For 9 crystals that contain cobalt, maximum atomic spin moments were calculated with LAK, using VASP. Atomic positions and cells were first relaxed with r2SCAN. The mean atomic mass follows directly from the composition and was not calculated.

| crystal | max. spin moment of an atom (μB) | mean atomic mass (u) |
|---|---|---|
| MnFe2Co (P4mm) | 3.44 | 56.39 |
| Fe2CoGe (F-43m) | 2.88 | 60.81 |
| Fe2CoSi (F-43m) | 2.84 | 49.68 |
| V2CoO4 (spinel) | 2.69 | 32.12 |
| MgCoO2 (R-3m) | 2.68 | 28.81 |
| InCoAgAu (F-43m) | 1.98 | 119.65 |
| TiCo4W (R-3m) | 1.90 | 77.91 |
| CoS2 (Pa-3) | 1.10 | 41.02 |
| CoSi (CsCl type) | 1.01 | 43.51 |

The largest maximum atomic spin moment belongs to MnFe2Co (3.44 μB), the smallest to CoSi (1.01 μB). No clear trend links the mean atomic mass to the maximum atomic spin moment in these crystals. Mean maximum atomic spin moment: 3.05 μB for the 3 crystals that contain iron, 1.89 μB for the rest.